Below are 13 crystals that contain cadmium with their effective electron mass, Young's modulus, volume per atom and effective hole mass. All values were calculated with r2SCAN in the unnamed plane-wave code.

| crystal | structure | electron mass (mₑ) | Young's modulus (GPa) | volume per atom (Å³) | hole mass (mₑ) |
|---|---|---|---|---|---|
| Ca2CdHgS4 | P3m1 | 0.176 | 24 | 28.3 | 0.400 |
| CdSe | wurtzite | 0.098 | 41 | 28.9 | 0.273 |
| GaInCdTe4 | I-4 | 0.136 | 41 | 34.3 | 0.275 |
| Cd2HgSe2S | I-4m2 | 0.059 | 42 | 27.9 | 0.156 |
| MgZnCdTe3 | P3m1 | 0.136 | 43 | 32.5 | 0.286 |
| ZnCd3Te2Se2 | Fmm2 | 0.095 | 45 | 30.2 | 0.230 |
| GaInCdSe4 | I-4 | 0.154 | 48 | 27.5 | 0.346 |
| ZnCd2Se2S | I-4m2 | 0.122 | 53 | 25.6 | 0.284 |
| Mg2CdHg3O6 | C2/m | 0.436 | 65 | 14.3 | 1.630 |
| GaCd2CuS4 | I-42m | 0.148 | 65 | 21.8 | 0.636 |
| Mg2ZnCdO4 | P3m1 | 0.288 | 101 | 12.9 | 1.262 |
| ZrCdO3 | R3c | 0.421 | 189 | 13.0 | 2.398 |
| CdSnO3 | R3c | 0.189 | 207 | 12.4 | 2.173 |

Of all the crystals here, CdSnO3 has the highest Young's modulus (207 GPa) and Ca2CdHgS4 the lowest (24 GPa). The table suggests that the volume per atom tends to be smaller in crystals whose Young's modulus is higher, at least as a rule.

There are exceptions, such as MgZnCdTe3 compared with Ca2CdHgS4. The Young's modulus is higher for MgZnCdTe3, at 43 GPa rather than 24 GPa, and yet the volume per atom is larger, at 32.5 Å³ rather than 28.3 Å³. If you take the 4 crystals that contain oxygen, their mean Young's modulus comes to 140 GPa, against 45 GPa for the remainder.